# Calculated density and volume per atom of crystals of space group P3m1

Calculations with SCAN+rVV10, run in VASP 6.6.1, provide the density and volume per atom of the 7 crystals of space group P3m1 below.

| crystal | density (g/cm³) | volume per atom (Å³) |
|---|---|---|
| HfCuN2 | 9.76 | 11.49 |
| Al2GaInN4 | 5.18 | 11.81 |
| TaSi3Ge3C | 5.59 | 18.38 |
| AlIn3P4 | 4.27 | 24.05 |
| GaInSbP | 5.19 | 26.96 |
| GeTe | 5.50 | 30.25 |
| AlIn3Sb4 | 5.40 | 33.01 |

Knowing the density of a crystal here says little about its volume per atom. Density follows from two quantities: the mean atomic mass and the volume per atom. Dividing the first, in u, by the second, in Å³, and multiplying by 1.6605 yields g/cm³. Of all entries, HfCuN2 has the highest density (9.76 g/cm³) and AlIn3P4 the lowest density (4.27 g/cm³).